Using LDA calculations run in CP2K, the maximum zone-centre phonon frequency without LO shift, minimum optical phonon frequency and lattice parameter a were determined for 9 crystals with the cubic perovskite structure. The results are shown below.

| crystal | max. phonon at Γ, no LO shift (cm⁻¹) | min. optical phonon at Γ (cm⁻¹) | a (Å) |
|---|---|---|---|
| RbGeBr3 | 93 | 16.86 | 5.370 |
| RbPbBr3 | 115 | -35.45 | 5.748 |
| RbCdBr3 | 176 | 21.40 | 5.402 |
| LaAlO3 | 684 | 170.02 | 3.745 |
| YTiO3 | 749 | -112.82 | 3.804 |
| PbTiO3 | 518 | -144.97 | 3.884 |
| SnPbO3 | 678 | -136.55 | 4.023 |
| PbZrO3 | 583 | -145.18 | 4.107 |
| KCuH3 | 1063 | 203.39 | 3.608 |

At 5.748 Å, the lattice parameter a of RbPbBr3 is largest among these crystals, and at 3.608 Å, that of KCuH3 is smallest. On the whole, the lattice parameter a runs against the maximum zone-centre phonon frequency without LO shift, with crystals of higher maximum zone-centre phonon frequency without LO shift mostly showing a smaller lattice parameter a. The trend does not hold for every pair. For RbPbBr3 the maximum zone-centre phonon frequency without LO shift is 115 cm⁻¹, higher than the 93 cm⁻¹ of RbGeBr3, but the lattice parameter a of RbPbBr3 is 5.748 Å, which is larger than the 5.370 Å found for RbGeBr3. Taking the 3 crystals that contain bromine as one group, their mean lattice parameter a comes to 5.507 Å, against 3.862 Å for all other crystals in the table. Where the table gives a phonon frequency below zero, this is an imaginary frequency rather than a real one. It tells us that the structure, as given, is not stable.